### Outward shift of the neighbours, gap between filled and empty levels and maximum shift of a host atom across a set of point defects in crystals that contain oxygen

In the following table, 9 point defects in crystals that contain oxygen are compared by their outward shift of the neighbours, gap between filled and empty levels and maximum shift of a host atom. These values come from calculations with PBE in Quantum ESPRESSO 7.5.

```
crystal     crystal structure                                             defect  mean outward shift of neighbours (Å)  gap between filled and empty levels (eV)  max. shift of a host atom (Å)
SrLi2Nb2O7               Cmcm                       Nb vacancy, cell of 23 atoms                                   0.2                                      0.29                           0.47
CaZrNb2O8                  C2         Nb vacancy (site 1 of 2), cell of 23 atoms                                   0.2                                      0.00                           0.43
MgZn3Cd2O6               C222         Zn vacancy (site 2 of 2), cell of 23 atoms                                   0.4                                      0.00                           0.42
ScAlBi2O6                  R3         O vacancy (next to 1 Al), cell of 29 atoms                                   0.2                                      1.11                           0.39
SiGe3O8                    C2          O vacancy (site 4 of 4), cell of 23 atoms                                  -0.3                                      3.66                           0.37
ZrHfGe2O8                 I-4          O vacancy (site 2 of 2), cell of 23 atoms                                  -0.3                                      2.63                           0.32
Sc2AsPO8                I-4m2          O vacancy (next to 1 P), cell of 35 atoms                                  -0.2                                      2.24                           0.23
ZrO2                     Pbcn                        O vacancy, cell of 23 atoms                                   0.0                                      1.05                           0.08
MgZn5O6                  P3m1  Mg-on-Zn antisite (site 5 of 5), cell of 36 atoms                                   0.0                                      1.09                           0.02
```

In most cases, a crystal with a larger gap between filled and empty levels has a smaller outward shift of the neighbours. An exception is the O vacancy in ScAlBi2O6: its gap between filled and empty levels is larger than that of the O vacancy in ZrO2 (1.11 eV against 1.05 eV), yet its outward shift of the neighbours is larger (0.2 Å against 0.0 Å).